For 10 crystals of space group P3m1 we calculated the minimum direct gaps with rSCAN, using GPAW 26.7.0, and the results are collected in the following table. The geometries were not relaxed in this step, but earlier with PBEsol. The mean atomic mass in the table is not a result of the calculations. It follows directly from the formula.

<table>
<tr><th>crystal</th><th>minimum direct gap (eV)</th><th>mean atomic mass (u)</th></tr>
<tr><td>HgCdSe2</td><td>0.2</td><td>117.74</td></tr>
<tr><td>SiGe</td><td>0.8</td><td>50.36</td></tr>
<tr><td>Zn3Te2S</td><td>0.9</td><td>80.57</td></tr>
<tr><td>Cd4SeS3</td><td>1.3</td><td>78.10</td></tr>
<tr><td>Pb2SeS</td><td>1.4</td><td>131.36</td></tr>
<tr><td>AlGa3In2N6</td><td>1.6</td><td>45.82</td></tr>
<tr><td>Y2AlGa3N6</td><td>1.9</td><td>41.50</td></tr>
<tr><td>BeCdSeS</td><td>2.4</td><td>58.11</td></tr>
<tr><td>Al2AsP</td><td>2.5</td><td>39.96</td></tr>
<tr><td>Al6AsP5</td><td>2.6</td><td>32.64</td></tr>
</table>

Of the crystals in the table, Al6AsP5 has the largest minimum direct gap, at 2.6 eV, and HgCdSe2 has the smallest minimum direct gap, at 0.2 eV. On the whole, the minimum direct gap goes down as the mean atomic mass goes up: where the mean atomic mass is higher, the minimum direct gap tends to be smaller. Not every pair fits. Pb2SeS has a mean atomic mass of 131.36 u and SiGe one of 50.36 u, so the mean atomic mass of Pb2SeS is higher, but the minimum direct gap of Pb2SeS is larger: 1.4 eV, compared with 0.8 eV for SiGe. It is worth keeping in mind that such calculations cannot tell us whether each of these crystals can be made, and a few exist only on paper.